Crystals that contain rhenium: volume per atom and density

Using PBEsol in Quantum ESPRESSO, we calculated the volume per atom and density of 14 crystals that contain rhenium, and the results are listed below. For mean atomic mass, the formula is all that is needed, so this column is not a calculated property.

```
crystal	volume per atom (Å³)	density (g/cm³)	mean atomic mass (u)
CsRbRe2N4F4 (C2)	17.7	5.65	60
Re3MoO12 (P4/mmm)	13.3	6.62	53
Y3ReO8 (Cmcm)	12.1	6.65	48
Ba2LiReO6 (Fm-3m)	13.2	7.10	56
Re2N3F3 (C2)	12.6	7.78	59
Ba2ZnReO6 (Fm-3m)	13.2	7.86	62
AgAuRe2O8 (I-4)	13.5	8.24	67
MgReBiSb (I4/mmm)	22.2	10.12	135
ScTaZnRe (F-43m)	16.2	12.20	119
ZrHfV2Re2 (Pmma)	16.4	12.59	124
GaAgRe2 (P4/mmm)	14.7	15.52	138
GaCoRe2 (Heusler)	13.1	15.85	125
NbReW (Cmmm)	15.8	16.20	154
Re6WMo (P-6m2)	14.8	19.54	175
```

In most cases, the crystals with a higher mean atomic mass also show a higher density. Counterexample: CsRbRe2N4F4, mean atomic mass 60 u, density 5.65 g/cm³, against Y3ReO8, mean atomic mass 48 u, density 6.65 g/cm³. The mean atomic mass is higher for CsRbRe2N4F4, the density lower. Comparing CsRbRe2N4F4 and Y3ReO8, CsRbRe2N4F4 has heavier atoms but still ends up less dense. The roomier packing of CsRbRe2N4F4 (17.7 Å³ per atom, versus 12.1 Å³) is what does it, since density is mean atomic mass divided by volume per atom. A further exception is MgReBiSb compared with ZrHfV2Re2. Its mean atomic mass is higher, 135 u against 124 u, but its density of 10.12 g/cm³ is lower than the 12.59 g/cm³ of ZrHfV2Re2. Although the atoms of MgReBiSb are heavier than those of ZrHfV2Re2, MgReBiSb is less dense. This comes down to volume alone: 22.2 Å³ per atom against 16.4 Å³. Density is mean atomic mass divided by volume per atom, and here the volume difference wins. Splitting the table, the 5 entries that contain oxygen come out at a mean density of 7.29 g/cm³, compared with 12.83 g/cm³ for the remainder. The table spans density values from 5.65 g/cm³ for CsRbRe2N4F4 up to 19.54 g/cm³ for Re6WMo.